Median optical transition energy and formation energy for a set of crystals that contain silicon

Below are the median optical transition energy and formation energy of 17 crystals that contain silicon, all calculated in VASP at the HSE06 level.

| crystal | structure | median optical transition energy (eV) | formation energy (eV/atom) |
|---|---|---|---|
| CuSiBiS | R3m | 4.11 | -0.1338 |
| CdCu2SiTe4 | Ama2 | 4.68 | -0.2845 |
| CdCu2SiTe4 | Aem2 | 4.64 | -0.2882 |
| CuAgHgSiSe4 | I-4 | 5.17 | -0.3916 |
| Mg2SiSnAs4 | I-4 | 4.77 | -0.4064 |
| MgSiAs2 | I-42d | 5.08 | -0.4132 |
| CuSiPS | R3m | 5.82 | -0.4180 |
| SiN2 | Pa-3 | 12.64 | -0.6324 |
| MgCuAgSiSe4 | I-4 | 6.42 | -0.6571 |
| SiPb6O8 | F-43m | 6.80 | -1.4863 |
| SiGe6O8 | F-43m | 7.78 | -1.4910 |
| SiSn6O8 | F-43m | 6.08 | -1.5855 |
| GeSiO3 | cubic perovskite | 7.75 | -1.7273 |
| Zn4SiGeO8 | I-4 | 12.77 | -1.9309 |
| Zn2SiO4 | I-42d | 13.35 | -2.1831 |
| SiGeO4 | I-4 | 14.26 | -2.3540 |
| MgSiO3 | Cmcm | 15.75 | -2.7276 |

Where the formation energy is higher, the median optical transition energy tends to be lower. The trend fails for SiN2 against SiSn6O8. With the higher formation energy (-0.6324 eV/atom against -1.5855 eV/atom), SiN2 has the higher median optical transition energy (12.64 eV against 6.08 eV). The 8 crystals that contain oxygen average 10.57 eV in median optical transition energy, the others 5.93 eV. Of all entries, MgSiO3 has the highest median optical transition energy, at 15.75 eV, while CuSiBiS has the lowest, at 4.11 eV.